Calculated minimum direct gaps of crystals of three elements

Using ABINIT 10.8.3 at the G0W0@PBE level, we calculated the minimum direct gaps of 9 crystals of three elements. The table summarizes the results. These calculations start from structures relaxed with LDA. The mean atomic mass requires no calculation, as the formula determines it.

```
crystal          structure  minimum direct gap (eV)  mean atomic mass (u)
YNbO4                P-4m2                      3.2                    41
SrHfO3    cubic perovskite                      6.0                    63
CsPbI3    cubic perovskite                      1.6                   144
MgSnO3                P4mm                      3.0                    38
BaTiO3    cubic perovskite                      3.2                    47
SnSiO4                Cmmm                      4.4                    35
TiSiO4                Cmmm                      2.8                    23
LaScO3                P3m1                      5.7                    46
Cd3Te2Se              P3m1                      1.0                   112
```

The largest minimum direct gap belongs to SrHfO3 (6.0 eV), the smallest to Cd3Te2Se (1.0 eV). The data give no clear link between the minimum direct gap and the mean atomic mass.